**Point defects in crystals that contain nitrogen: density of states near the Fermi level and distance to the site's neighbours**

Values of density of states near the Fermi level and distance to the site's neighbours for 6 point defects in crystals that contain nitrogen are given below. They were computed with Quantum ESPRESSO 7.5 using PBE.

| crystal | crystal structure | defect | DOS within 0.4 eV of the Fermi level (states/eV per atom) | mean distance to neighbours (Å) |
|---|---|---|---|---|
| TaN | NiAs type | O-doped, cell of 36 atoms | 0.12 | 2.2601 |
| Al3In3P2N4 | P3m1 | 16.7% Ge | 0.12 | 2.1238 |
| TaMoN2 | P-3m1 | 25% C | 0.33 | 2.2111 |
| MoN | P6_3mc | O-doped, cell of 32 atoms | 0.39 | 2.2484 |
| TiN | rock salt | 12.5% O | 0.39 | 2.2224 |
| ZrTiN | Cmmm | 12.5% O | 0.56 | 2.2269 |

In this table, density of states near the Fermi level does not follow distance to the site's neighbours in any clear way.